The table gives effective hole mass and band gap for 8 crystals of three elements, calculated with PBEsol in CP2K. The crystal structures were relaxed beforehand with r2SCAN+rVV10. The mean atomic mass is not a calculated result but follows from the formula.

```
crystal         mean atomic mass (u)  hole mass (mₑ)  band gap (eV)
Hg2MoO4 (C2/c)                 80.16           0.523            1.5
W3MoS8 (P-6m2)                 75.33           0.727            0.9
Li2ReCl6 (R-3)                 45.87           2.018            0.8
CrHg2O4 (C2/c)                 73.88           0.574            0.7
Ag2ReCl6 (R-3)                 68.29           1.561            0.5
WMo3O8 (Pmm2)                  49.97           0.471            0.5
W3MoO8 (P-6m2)                 64.62           0.489            0.3
Cu2ReCl6 (R-3)                 58.44           1.732            0.3
```

Across these crystals, mean atomic mass and effective hole mass appear unrelated. The largest effective hole mass is that of Li2ReCl6, at 2.018 mₑ, and the smallest is that of WMo3O8, at 0.471 mₑ. For the 3 crystals that contain rhenium, the effective hole mass averages 1.770 mₑ. The remaining crystals average 0.557 mₑ.